The band gap and maximum atomic spin moment listed here for 8 crystals that contain sodium are calculated values (HSE06, the unnamed code). The calculations use structures relaxed previously with PBEsol. The mean atomic mass is given by the formula rather than calculated.

| crystal | band gap (eV) | mean atomic mass (u) | max. spin moment of an atom (μB) |
|---|---|---|---|
| Na2GaNiF7 (Imma) | 5.662 | 27.9 | 1.75 |
| K2Na4MnCl8 (I4/mmm) | 4.868 | 33.9 | 4.48 |
| K4Na2MnCl8 (I4/mmm) | 4.828 | 36.1 | 4.48 |
| Na2Cu2MoO6 (C2/m) | 3.055 | 33.2 | 0.71 |
| Na2CeYSe4 (C2/m) | 2.726 | 73.9 | 0.99 |
| Na6VWO8 (P2) | 2.543 | 31.3 | 0.74 |
| NaMnP (P4/nmm) | 0.000 | 36.3 | 2.60 |
| Na2MnN2 (P-3m1) | 0.000 | 25.8 | 2.89 |

Averaged over the 4 crystals that contain manganese, the maximum atomic spin moment is 3.61 μB, against 1.05 μB for the rest. A plot of band gap against maximum atomic spin moment for these crystals would show scatter rather than a trend.